**Data brief on point defects in crystals that contain silicon: maximum atomic spin moment and defect formation energy**

Below are the maximum atomic spin moment and defect formation energy of 7 point defects in crystals that contain silicon, each calculated with PBE using SIESTA.

\begin{tabular}{lrrrr}
\hline
crystal & crystal structure & defect & max. spin moment of an atom (μB) & defect formation energy (eV) \\
\hline
SiGe11 & Cm & Ge vacancy (site 5 of 11), cell of 23 atoms & 0.00 & 2.57 \\
Al2SiO5 & Pnnm & Al vacancy (6-fold site), cell of 31 atoms & 0.74 & 11.82 \\
Ru4Si3Ge & R3 & Ru-on-Ge antisite, cell of 32 atoms & 0.00 & 1.89 \\
CoPtSiGe & Pm & Co interstitial, cell of 33 atoms & 0.01 & 1.23 \\
SiGe3O8 & P2 & F interstitial, cell of 25 atoms & 0.53 & 3.26 \\
SiO2 & P4\_2/mnm & F interstitial, cell of 25 atoms & 0.55 & 5.31 \\
TiPtSi & half-Heusler & Ti-on-Pt antisite, cell of 24 atoms & 1.32 & 4.80 \\
\hline
\end{tabular}

Crystals with a larger maximum atomic spin moment mostly have a higher defect formation energy as well, though not in every case. Compare the Co interstitial in CoPtSiGe with the Ge vacancy in SiGe11: the Co interstitial in CoPtSiGe has the larger maximum atomic spin moment (0.01 μB versus 0.00 μB), but a defect formation energy (1.23 eV) that is lower than that of the Ge vacancy in SiGe11 (2.57 eV). The crystals that contain germanium, 4 in number, average 2.24 eV in defect formation energy, while the rest average 7.31 eV. Of all entries, the Al vacancy in Al2SiO5 shows the highest defect formation energy, 11.82 eV. At the other end is the Co interstitial in CoPtSiGe, with 1.23 eV.